### Densities of states near the Fermi level for a set of crystals that contain indium

The table lists the densities of states near the Fermi level of 8 crystals that contain indium, as calculated with PBEsol in GPAW 26.7.0 with local orbitals. Before the present calculations, all structures had been relaxed using r2SCAN. The mean atomic mass is not a result of the calculations but follows from the chemical formula.

\begin{tabular}{lrr}
\hline
crystal & DOS within 0.2 eV of the Fermi level (states/eV per atom) & mean atomic mass (u) \\
\hline
Ga2In2Te3Se (Pmm2) & 0.42 & 103.86 \\
In2Cu3Sn (Amm2) & 0.36 & 89.83 \\
In2Cu3Bi (Amm2) & 0.34 & 104.88 \\
In2Cu3Sb (Amm2) & 0.34 & 90.34 \\
In2GeTe2S2 (Imm2) & 0.33 & 88.80 \\
InAg3 (Cu3Au type) & 0.31 & 109.61 \\
In3Pd2 (P-3m1) & 0.30 & 111.46 \\
Ga2InBi2As (I-4m2) & 0.12 & 124.52 \\
\hline
\end{tabular}

Among the crystals listed, Ga2In2Te3Se has the highest density of states near the Fermi level, at 0.42 states/eV per atom, and Ga2InBi2As the lowest, at 0.12 states/eV per atom. A higher density of states near the Fermi level is in general accompanied by a lower mean atomic mass. An exception is formed by Ga2In2Te3Se and In2GeTe2S2: Ga2In2Te3Se has the higher density of states near the Fermi level (0.42 states/eV per atom against 0.33 states/eV per atom), yet its mean atomic mass is higher (103.86 u against 88.80 u).

Calculations of this kind do not show whether all of these crystals can be made, and some of them exist only on paper.